Here are mean nearest-neighbour distance and effective electron mass for 12 crystals that contain titanium. All values come from r2SCAN calculations run in the unnamed code.

| crystal | structure | mean nearest-neighbour distance (Å) | electron mass (mₑ) |
|---|---|---|---|
| BaTiO3 | R3m | 2.0520 | 1.29 |
| Hf3TiO8 | Cmmm | 2.1366 | 1.51 |
| Zr2TiSnO8 | Pmma | 2.0335 | 1.09 |
| TiSiO4 | F-43m | 1.6481 | 3.78 |
| BaCaTi2O6 | Pmm2 | 2.0225 | 0.76 |
| TiSiC2 | P-4m2 | 1.9415 | 0.52 |
| SrTiO3 | R3m | 2.0652 | 0.71 |
| Zr4TiSn3O16 | Pmm2 | 2.0553 | 0.77 |
| BaTi2PbO6 | Pmm2 | 2.0236 | 0.87 |
| BaSrTi2O6 | R3m | 2.0554 | 0.93 |
| BaTiAl2O6 | R32 | 1.9188 | 1.08 |
| Ba2CaTi4PbO12 | Fmm2 | 2.0202 | 0.82 |

Of all crystals in the table, TiSiO4 has the largest effective electron mass (3.78 mₑ) and TiSiC2 the smallest effective electron mass (0.52 mₑ). In this table, effective electron mass and mean nearest-neighbour distance don't show any clear relation.